### Calculated density and mean nearest-neighbour distance for crystals that contain silicon

What follows is a table of 16 crystals that contain silicon. The density and mean nearest-neighbour distance in it were calculated at the PET-OMat-S level with UPET. The mean atomic mass is listed for reference. It is fixed by the composition, not computed.

| crystal | density (g/cm³) | mean nearest-neighbour distance (Å) | mean atomic mass (u) |
|---|---|---|---|
| Ni2PdPtSi3Ge (Pm) | 8.53 | 2.365 | 72 |
| HfTi3Si3Ge (Pm) | 6.27 | 2.537 | 60 |
| Nb2Si2Ge3C (Fmm2) | 5.52 | 2.188 | 59 |
| ZnCdSi4O10 (Amm2) | 4.50 | 1.754 | 28 |
| CoPt3Si4 (Cm) | 10.90 | 2.356 | 95 |
| ScAuSi (P-6m2) | 8.34 | 2.631 | 90 |
| VCo4Mo3Si4 (P-43m) | 6.81 | 2.379 | 57 |
| CoSi2 (Cmce) | 5.08 | 2.345 | 38 |
| NbMoSi4 (Cmmm) | 5.88 | 2.655 | 50 |
| Si3GeC2 (Cm) | 3.76 | 1.991 | 30 |
| TaVSi4 (C222) | 6.90 | 2.529 | 57 |
| TiSi2O6 (C222) | 2.30 | 1.650 | 22 |
| NiPdSi (Amm2) | 8.23 | 2.357 | 64 |
| Co2IrRuSi8 (R3m) | 6.20 | 2.361 | 53 |
| ZrCo6Pt4Si2 (P-6m2) | 12.10 | 2.522 | 99 |
| Zr2TiWSi4 (Pm) | 6.80 | 2.545 | 66 |

Looking down the columns, crystals with a higher density usually also show a higher mean atomic mass. TaVSi4 and HfTi3Si3Ge go against the trend. The density is higher for TaVSi4 (6.90 g/cm³ versus 6.27 g/cm³), but the mean atomic mass of TaVSi4 (57 u) is lower than that of HfTi3Si3Ge (60 u).

Although HfTi3Si3Ge has the heavier atoms, it is less dense than TaVSi4, because its volume per atom is 15.8 Å³ compared with 13.8 Å³. Density is mass over volume, and here the volume wins. Likewise, Co2IrRuSi8 does not follow the pattern when compared with Nb2Si2Ge3C. Its density is higher, at 6.20 g/cm³ against 5.52 g/cm³, while its mean atomic mass, at 53 u, is lower than that of Nb2Si2Ge3C, which is 59 u. Compared with Co2IrRuSi8, the crystal Nb2Si2Ge3C has heavier atoms but also more volume per atom, 17.7 Å³ against 14.2 Å³. Since density is mean atomic mass over volume per atom, the larger volume makes Nb2Si2Ge3C the less dense one. Among the 3 crystals that contain platinum, the mean density is 10.51 g/cm³. The remaining crystals give 5.89 g/cm³. If you sort by density, ZrCo6Pt4Si2 comes out on top with 12.10 g/cm³ and TiSi2O6 at the bottom with 2.30 g/cm³.